### Table of gap between filled and empty levels, distance to the site's neighbours and change in volume per atom for point defects in crystals that contain silicon

This memo covers 7 point defects in crystals that contain silicon. For each one the table gives the gap between filled and empty levels, distance to the site's neighbours and change in volume per atom, calculated with HSE06 in the unnamed code.

| crystal | crystal structure | defect | gap between filled and empty levels (eV) | mean distance to neighbours (Å) | change in volume (%) |
|---|---|---|---|---|---|
| Ag2HgSiSe2S2 | C2 | Cl-doped, cell of 32 atoms | 0.000 | 2.095 | 3.442 |
| CdSiP2 | I-42d | Au-doped, cell of 40 atoms | 0.000 | 2.458 | −0.858 |
| CdSiSnO5 | C2/c | Al-doped, cell of 32 atoms | 1.270 | 1.752 | 1.154 |
| MgSiN2 | Pna2_1 | Se-doped, cell of 32 atoms | 1.468 | 2.308 | 5.407 |
| Si3N4 | P6_3/m | Pt-doped, cell of 42 atoms | 1.622 | 1.986 | 1.282 |
| Ca2SiO4 | I4/mmm | 5% Se | 5.242 | 2.319 | 8.681 |
| SiO2 | Ibam | 8.33% Se | 5.256 | 2.213 | 8.783 |

No crystal in the table exceeds Au-doped CdSiP2 in distance to the site's neighbours (2.458 Å), and none falls below Al-doped CdSiSnO5 (1.752 Å). Within this table, the distance to the site's neighbours does not follow the change in volume per atom in either direction.